**Results for films with (010) faces: ionisation energy, band gap, mean nearest-neighbour distance and surface energy**

This table collects our PBE results for the ionisation energy, band gap, mean nearest-neighbour distance and surface energy of 8 films with (010) faces. We run all calculations in Quantum ESPRESSO.

```
crystal,crystal structure,film,ionisation energy (eV),band gap (eV),mean nearest-neighbour distance (Å),surface energy (J/m²)
BiSb(010),P2_1/m,11.2 Å,4.47,0.2,2.91,0.36
Al3As2P(010),Imm2,6.0 Å,5.54,0.5,2.42,0.77
Ba2PdO3(010),Immm,4.1 Å,3.01,0.7,2.20,0.64
InAlN2(010),Pmc2_1,17.4 Å,5.06,0.9,1.96,1.45
VInO4(010),P2/c,17.2 Å,6.83,1.6,1.83,0.45
NbVO5(010),Cm,7.5 Å,7.02,2.0,1.74,0.37
SiGeO4(010),Pc,7.1 Å,7.98,3.0,1.64,1.37
SiCO4(010),Cc,7.8 Å,8.50,5.6,1.41,-0.15
```

BiSb(010) gives the smallest band gap we find in this table, 0.2 eV, while SiCO4(010) gives the largest band gap, 5.6 eV. Without exception, the crystal ranked first by band gap is ranked last by mean nearest-neighbour distance, and so on through the table. Averaged over the 5 crystals that contain oxygen, the band gap is 2.6 eV, against 0.5 eV for the remaining crystals.